## Computed minimum direct gaps of crystals that contain iodine

We calculated the minimum direct gaps of 9 crystals that contain iodine. The method was HSE06@PBE, and the program was GPAW. The results are in the table. A prior relaxation with PBEsol supplied the crystal structures. Unlike the other columns, the mean atomic mass was not computed. It was derived from the formula.

```
crystal               minimum direct gap (eV)  mean atomic mass (u)
La3CI5 (P-1)                              0.7                   118
CsRbSiI5Br (Imm2)                         0.9                   107
Cs2LiBiI6 (P4/mmm)                        0.9                   124
Y2I2NCl (P-4m2)                           1.6                    80
AgI (zinc blende)                         2.4                   117
Sr2PI (R-3m)                              2.4                    83
NaAgIBr (R3m)                             3.1                    84
Cs3NaIBrCl2 (P4/mmm)                      4.6                    87
Na3LiI4 (P-43m)                           4.8                    73
```

Na3LiI4 had the largest minimum direct gap in the table, 4.8 eV. La3CI5 had the smallest, 0.7 eV. Mean atomic mass and minimum direct gap tended to move in opposite directions. A higher mean atomic mass usually came with a smaller minimum direct gap.

The tendency failed for Cs3NaIBrCl2 and Y2I2NCl. Cs3NaIBrCl2 had a higher mean atomic mass (87 u against 80 u). But its minimum direct gap of 4.6 eV was larger than the 1.6 eV of Y2I2NCl. The mean atomic mass was almost equal for La3CI5 (118 u) and AgI (117 u). The minimum direct gap was not: 0.7 eV and 2.4 eV. Among the crystals that contain sodium, 3 in all, the minimum direct gap averaged 4.2 eV. The remaining crystals averaged 1.5 eV.